The table below lists the electron affinity and ionisation energy of 9 films with (110) faces, all calculated with HSEsol in VASP. We did not relax the structures with the same method: that step had already been done with PBEsol.

```
crystal       crystal structure                    film  electron affinity (eV)  ionisation energy (eV)
BaTe(110)             rock salt                  19.7 Å                     2.6                     4.5
SiO2(110)                 I-42d                   8.8 Å                     4.1                     9.4
ScInN2(110)                   –  9 Å, Sc at the surface                     3.4                     4.3
GaAs(110)           zinc blende                  16.1 Å                     3.9                     5.4
ZnSnSb2(110)              I-42d                   6.7 Å                     4.8                     4.9
MgSiAs2(110)              I-42d                   8.4 Å                     4.2                     5.7
CaCl2(110)             fluorite                   7.0 Å                     1.4                     6.9
HfTiO4(110)              I4_1md                   9.4 Å                     4.2                     8.8
NaCl(110)             rock salt                   4.0 Å                     1.7                     7.5
```

The electron affinity ranges from 1.4 eV for CaCl2(110) up to 4.8 eV for ZnSnSb2(110). In this table, the ionisation energy and the electron affinity show no clear relation to each other.